This memo covers 8 crystals that contain zirconium. Their mean nearest-neighbour distance and density were calculated with VASP using r2SCAN, and the results are tabulated below. The mean atomic mass is not a calculated result: it follows directly from the chemical formula.

| crystal | structure | mean nearest-neighbour distance (Å) | mean atomic mass (u) | density (g/cm³) |
|---|---|---|---|---|
| Zr3TiO8 | I-42m | 1.984 | 37.46 | 5.6 |
| ZrGeC2 | R3m | 2.050 | 46.97 | 5.4 |
| SrZr2PbO6 | Cmmm | 2.205 | 57.33 | 6.8 |
| Zr2V2SeS7 | Cm | 2.400 | 48.98 | 3.8 |
| ZrNbSi4 | F222 | 2.595 | 49.41 | 5.3 |
| Zr4Ag4Si3Ge5 | I4mm | 2.720 | 77.74 | 7.3 |
| ZrAs2 | Pnma | 2.727 | 80.36 | 6.9 |
| LuYZrTa | Pmm2 | 3.096 | 134.01 | 9.0 |

LuYZrTa shows the largest mean nearest-neighbour distance in the table, at 3.096 Å, whilst Zr3TiO8 shows the smallest, at 1.984 Å. On the whole, crystals with a higher mean atomic mass also have a larger mean nearest-neighbour distance. Compare SrZr2PbO6 with Zr2V2SeS7: mean atomic mass 57.33 u against 48.98 u, mean nearest-neighbour distance 2.205 Å against 2.400 Å. Here the higher mean atomic mass comes with a smaller mean nearest-neighbour distance, contrary to the tendency.